**Crystals of space group P2_1 that contain sulfur: lattice parameter a and density**

Table 1 lists the lattice parameter a and density of 11 crystals of space group P2_1 that contain sulfur, calculated at the PET-MAD-S 1.6 level with UPET 0.3.1. Mean atomic masses were taken from the formulas and are not results of the calculations.

| crystal | a (Å) | mean atomic mass (u) | density (g/cm³) |
|---|---|---|---|
| Co2SbAsS2 | 5.71 | 63 | 6.74 |
| Ru2PS2Br | 5.80 | 63 | 6.36 |
| Hf2S3O | 5.82 | 78 | 6.92 |
| Ir2SbAsS2 | 5.96 | 108 | 10.13 |
| In4TeS3 | 6.35 | 85 | 5.23 |
| Zr2Se3S | 6.43 | 75 | 5.40 |
| Ru2Sb2TeS | 6.45 | 101 | 8.16 |
| LiAgGeS3 | 6.80 | 47 | 3.67 |
| Na5InSe2S2 | 6.86 | 45 | 3.03 |
| KAgGeS3 | 7.07 | 53 | 3.43 |
| NaAgGeS3 | 7.15 | 50 | 3.49 |

The lattice parameter a ranges from 5.71 Å for Co2SbAsS2 to 7.15 Å for NaAgGeS3. There is a clear tendency for the lattice parameter a to be smaller in crystals whose density is higher. Exceptions do occur. Ir2SbAsS2 has a higher density than Co2SbAsS2 (10.13 g/cm³ against 6.74 g/cm³), yet its lattice parameter a is larger (5.96 Å against 5.71 Å). Of the crystals in the table, 3 contain germanium. Their mean lattice parameter a is 7.01 Å, whereas that of the others is 6.17 Å.